## Table of formation energy and volume per atom for crystals that contain gallium

The table below lists the formation energy and volume per atom of 15 crystals that contain gallium, which we calculate with r2SCAN in the unnamed plane-wave code. We take the mean atomic mass from the formula, not from the calculations.

```
crystal      structure  formation energy (eV/atom)  mean atomic mass (u)  volume per atom (Å³)
Zn3GaN4          P-43m                        0.24                 40.24                  11.6
Ti3Ga         P6_3/mmc                       -0.36                 53.33                  16.2
Sc3GaO           Pm-3m                       -1.66                 44.12                  16.3
AlGaAg2S4         P3m1                       -0.68                 55.09                  18.6
Al2Ga2Sb3P        Cmm2                       -0.29                 73.71                  26.7
MgGa2As2          Cmmm                        0.15                 62.72                  20.5
Ti6Ga2B          P-62m                       -0.50                 48.61                  15.2
GaSe            I4/mmm                       -0.43                 74.35                  20.4
Ga3In5Pd4        P-43m                       -0.44                100.75                  20.2
ScAl2GaN4       P4/mmm                       -1.21                 28.08                   9.4
TaNb3Ga4O16      I-42m                       -2.52                 41.44                  12.1
Al3GaP2N2       I4/mmm                       -0.13                 30.08                  12.7
ScGaAs2O8          P-4                       -1.98                 32.71                  18.4
GaInSe3            R32                       -0.55                 84.29                  23.7
Ga2Ni6B          P-62m                       -0.29                 55.82                  10.6
```

Of all crystals in the table, Al2Ga2Sb3P has the largest volume per atom (26.7 Å³) and ScAl2GaN4 the smallest (9.4 Å³). In most cases, a larger volume per atom goes together with a higher mean atomic mass. One departure is seen for ScGaAs2O8, whose volume per atom of 18.4 Å³ is larger than the 10.6 Å³ of Ga2Ni6B, while its mean atomic mass of 32.71 u is lower than the 55.82 u of Ga2Ni6B. The 3 crystals that contain nitrogen have a mean volume per atom of 11.2 Å³, the others one of 18.2 Å³.